## Table of transverse speed of sound, lattice parameter c and elastic constant C13 for crystals of space group I4/m that contain nitrogen

Here are calculated transverse speed of sound, lattice parameter c and elastic constant C13 for 6 crystals of space group I4/m that contain nitrogen. The calculations were done with SevenNet-l3i5 in SevenNet.

| crystal | transverse speed of sound (km/s) | c (Å) | C13 (GPa) |
|---|---|---|---|
| VW4N5 | 1.9 | 4.08 | 263 |
| Ta4VN5 | 2.3 | 4.36 | 221 |
| Nb4VN5 | 3.2 | 4.38 | 175 |
| Hf4CrN5 | 2.5 | 4.47 | 166 |
| Ti4CrN5 | 4.5 | 4.23 | 161 |
| Zr4CrN5 | 3.7 | 4.56 | 129 |

The highest elastic constant C13 in the table belongs to VW4N5 (263 GPa), the lowest to Zr4CrN5 (129 GPa). Crystals with a higher elastic constant C13 mostly have a lower transverse speed of sound, though not in every case. One exception is Nb4VN5: its elastic constant C13 is higher than that of Hf4CrN5 (175 GPa against 166 GPa), yet its transverse speed of sound is higher (3.2 km/s against 2.5 km/s). Averaged over the 3 crystals that contain vanadium, the elastic constant C13 is 220 GPa, against 152 GPa for the rest.